We compute the band gaps of 13 crystals that contain nickel with HSE06, using VASP, and collect the results in the table. A relaxation with PBE precedes these calculations and fixes the structures. We derive the mean atomic mass from the formula, not from the calculations.

| crystal | structure | mean atomic mass (u) | band gap (eV) |
|---|---|---|---|
| MgNiO2 | P3m1 | 29 | 4.223 |
| NiO | zinc blende | 37 | 0.000 |
| MnNiCl4 | Cmmm | 43 | 2.799 |
| Ni3GeS4O | P-6m2 | 44 | 0.000 |
| Cs2NiF6 | Fm-3m | 49 | 4.265 |
| La2ZnNiO6 | R-3 | 50 | 2.011 |
| Ni2SeS | P-4m2 | 57 | 0.000 |
| NiHI | P6_3/mmc | 62 | 0.000 |
| NiAs2 | Pa-3 | 70 | 0.000 |
| Cs2Ni2I3Cl3 | Cm | 87 | 2.832 |
| ScNiBi | half-Heusler | 104 | 0.236 |
| GdNiSb | half-Heusler | 113 | 0.385 |
| LuNiSb | half-Heusler | 118 | 0.355 |

The mean atomic mass does not follow the band gap in any clear way here.